The table below collects the calculated densities of states near the Fermi level of 8 crystals that contain vanadium, obtained with PW91 in GPAW. Prior to the calculations, PBE was used to relax the crystal structures. Mean atomic masses are taken from the formula rather than from the calculations.

```
crystal    structure  mean atomic mass (u)  DOS within 0.2 eV of the Fermi level (states/eV per atom)
TaVN2           P3m1                  65.0                                                       0.44
VWO4           I-4m2                  49.8                                                       0.49
ScVSi2          Pmma                  38.0                                                       0.88
VWGe            I4mm                 102.5                                                       0.96
VRuSi          P-62m                  60.0                                                       1.16
VPtSi          P-62m                  91.4                                                       0.57
TaVC            P3m1                  81.3                                                       0.39
Hf2VMoSi4       Pmmm                  77.0                                                       0.81
```

Across the table, the density of states near the Fermi level is highest for VRuSi (1.16 states/eV per atom) and lowest for TaVC (0.39 states/eV per atom). Within this set, knowing the mean atomic mass gives no clear indication of the density of states near the Fermi level. Splitting the table, the 4 crystals that contain silicon average 0.85 states/eV per atom in density of states near the Fermi level, and the rest 0.57 states/eV per atom.